This table brings together the mean nearest-neighbour distance, net spin moment per atom and density of 8 crystals of four elements. The numbers come from calculations with PBE in VASP.

```
crystal,structure,mean nearest-neighbour distance (Å),net moment per atom (μB),density (g/cm³)
MnSiCO,Cm,1.86,0.000,4.076
Li2NbCr3O8,R-3m,2.00,0.643,4.319
CaFeSO,Cmc2_1,2.08,0.000,3.535
ZrTi6CrC4,P-6m2,2.24,0.198,5.059
InFe2Co4Ge,R-3m,2.45,1.368,8.812
NdMn6Si5Ge,P6mm,2.47,1.018,6.465
YFeNi4Se8,F-43m,2.47,0.047,5.773
Al2CoNiRu,I4mm,2.48,0.476,6.998
```

- Crystals with a higher density mostly have a larger net spin moment per atom as well, though the trend is not strict.
- Not every crystal fits, though. YFeNi4Se8 has a density of 5.773 g/cm³ against 4.319 g/cm³ for Li2NbCr3O8, but its net spin moment per atom, at 0.047 μB, is smaller than the 0.643 μB of Li2NbCr3O8.
- The mean density is 3.977 g/cm³ among the 3 crystals that contain oxygen and 6.621 g/cm³ among the rest.